# Calculated mean nearest-neighbour distance, surface energy and density of states near the Fermi level for a set of films that contain bismuth

For 10 films that contain bismuth, the mean nearest-neighbour distance, surface energy and density of states near the Fermi level given here were obtained from calculations with r2SCAN, performed in the unnamed plane-wave code.

```
crystal           crystal structure    film  mean nearest-neighbour distance (Å)  surface energy (J/m²)  DOS within 0.2 eV of the Fermi level (states/eV per atom)
Ti2TaBi(110)                 P4/mmm   7.4 Å                                2.794                   1.32                                                      1.090
Zr6GeBi2(10-10)               P-62m  19.8 Å                                2.857                   1.32                                                      0.621
InSnBi(100)                    I4mm   3.6 Å                                3.091                   0.32                                                      0.521
ThBiSe(001)                  P4/nmm   8.7 Å                                3.172                   0.68                                                      0.512
Hf4BiAsP2(11-20)              P-6m2   3.7 Å                                2.589                   1.13                                                      0.483
Pt2Bi3Sb(0001)                  R-3   7.9 Å                                2.833                   0.66                                                      0.449
AgPtBi2(10-10)                P-3m1   7.7 Å                                2.789                   0.59                                                      0.398
Y2BiO2(100)                  I4/mmm   9.7 Å                                2.391                   1.05                                                      0.176
GaBi(110)               zinc blende   6.7 Å                                2.746                   0.42                                                      0.083
Ba2FeBiO6(110)                Fm-3m  11.7 Å                                2.061                   0.80                                                      0.044
```

As a rule, though with some deviations, the crystals whose density of states near the Fermi level is higher are also those whose mean nearest-neighbour distance is larger. A counterexample is provided by Ti2TaBi(110) and ThBiSe(001). With a density of states near the Fermi level of 1.090 states/eV per atom, Ti2TaBi(110) exceeds the 0.512 states/eV per atom of ThBiSe(001) in this respect, yet its mean nearest-neighbour distance is smaller: 2.794 Å, as opposed to 3.172 Å for ThBiSe(001). The values of the density of states near the Fermi level span the interval between 0.044 states/eV per atom, found for Ba2FeBiO6(110), and 1.090 states/eV per atom, found for Ti2TaBi(110).